Data brief on crystals with the half-Heusler structure: minimum optical phonon frequency, lattice parameter a and band gap

This brief covers 10 crystals with the half-Heusler structure. The minimum optical phonon frequency, lattice parameter a and band gap in the table come from my AM05 calculations in SIESTA. The column for mean atomic mass is derived from each formula, not computed.

| crystal | mean atomic mass (u) | min. optical phonon at Γ (cm⁻¹) | a (Å) | band gap (eV) |
|---|---|---|---|---|
| LiZnP | 34.4 | 245 | 5.70 | 1.26 |
| ZrPtGe | 119.6 | 183 | 6.14 | 1.24 |
| HfPtGe | 148.7 | 171 | 6.11 | 1.18 |
| TiPtGe | 105.2 | 193 | 5.93 | 0.87 |
| LiZnN | 28.8 | 389 | 4.87 | 0.69 |
| LiZnAs | 49.1 | 200 | 5.93 | 0.68 |
| ScNiSb | 75.1 | 215 | 6.02 | 0.34 |
| LuNiSb | 118.5 | 166 | 6.17 | 0.28 |
| MgCuSb | 69.9 | 171 | 6.21 | 0.00 |
| LiPtSi | 76.7 | 264 | 5.70 | 0.00 |

MgCuSb has the largest lattice parameter a here (6.21 Å), while LiZnN has the smallest (4.87 Å). The lattice parameter a and the minimum optical phonon frequency tend to move in opposite directions in this table.

ScNiSb and TiPtGe do not fit the tendency. With 6.02 Å against 5.93 Å, ScNiSb has the larger lattice parameter a, while its minimum optical phonon frequency of 215 cm⁻¹ is higher than the 193 cm⁻¹ of TiPtGe. The series TiPtGe 5.93 Å, ZrPtGe 6.14 Å, HfPtGe 6.11 Å varies a single element down its group. The lattice parameter a shows no steady trend.